Calculated maximum zone-centre phonon frequency without LO shift and bulk modulus of crystals of four elements

Below are maximum zone-centre phonon frequency without LO shift and bulk modulus for 14 crystals of four elements. These are calculated values, obtained with SevenNet-l3i5 in SevenNet.

| crystal | max. phonon at Γ, no LO shift (cm⁻¹) | bulk modulus (GPa) |
|---|---|---|
| ZrNbPb2O6 (R3m) | 699 | 124 |
| SrCaZr2O6 (Imm2) | 767 | 150 |
| Sc2AlIn3N6 (Pm) | 628 | 178 |
| MnAl4NiIr2 (Cmmm) | 408 | 167 |
| Mn2Ni4AuSi (R-3m) | 332 | 149 |
| CoNiPt2Ge4 (Pm) | 250 | 145 |
| Ni2PdIrSi4 (Pm) | 370 | 167 |
| AlGaIn3As5 (Cm) | 323 | 54 |
| LaLuAl2O6 (Fm-3m) | 793 | 200 |
| HfMoCN (R3m) | 613 | 331 |
| NiPd2Pt2Ge (Pmmm) | 253 | 159 |
| Lu2CdSiO6 (R-3) | 701 | 132 |
| ZnCr4GeC2 (P-6m2) | 617 | 150 |
| TaNb2P2C (Cm) | 511 | 225 |

For these crystals, the maximum zone-centre phonon frequency without LO shift and the bulk modulus appear unrelated. The mean maximum zone-centre phonon frequency without LO shift is 740 cm⁻¹ for crystals that contain oxygen, of which there are 4. For the rest it is 430 cm⁻¹. Whether every crystal here can be made is not shown by these calculations. Some are known only on paper.